Survey of Young's modulus and elastic constant C33 in crystals of four elements

For 8 crystals of four elements, the Young's modulus and elastic constant C33 were calculated with PBEsol in VASP. The results follow. Mean atomic masses are taken from the formulas, not from the calculations.

```
crystal,Young's modulus (GPa),mean atomic mass (u),C33 (GPa)
AlB4As4N (R3m),273.9,38.39,339.59
Sc2BiBrO4 (P4/mmm),64.3,55.35,165.97
Al3GaInSb5 (R3m),69.3,87.43,98.73
ScAlBi2O6 (R-3),194.2,58.59,222.05
Pb4TeSe2S (P4/mmm),72.9,143.30,137.23
AlIn3Sb3P (R3m),61.8,95.96,93.55
Mg2Zn3SeS4 (I-4m2),61.5,45.20,90.93
Ca2TaAlO6 (P4/mmm),273.0,38.41,323.89
```

A higher elastic constant C33 generally goes with a higher Young's modulus. The trend does not hold for Sc2BiBrO4 against Al3GaInSb5. Although Sc2BiBrO4 has a higher elastic constant C33, 165.97 GPa compared with 98.73 GPa, its Young's modulus of 64.3 GPa is lower than the 69.3 GPa of Al3GaInSb5. The 5 crystals that contain aluminium have a mean Young's modulus of 174.4 GPa, against 66.2 GPa for the others. The highest Young's modulus in the table belongs to AlB4As4N (273.9 GPa), the lowest to Mg2Zn3SeS4 (61.5 GPa).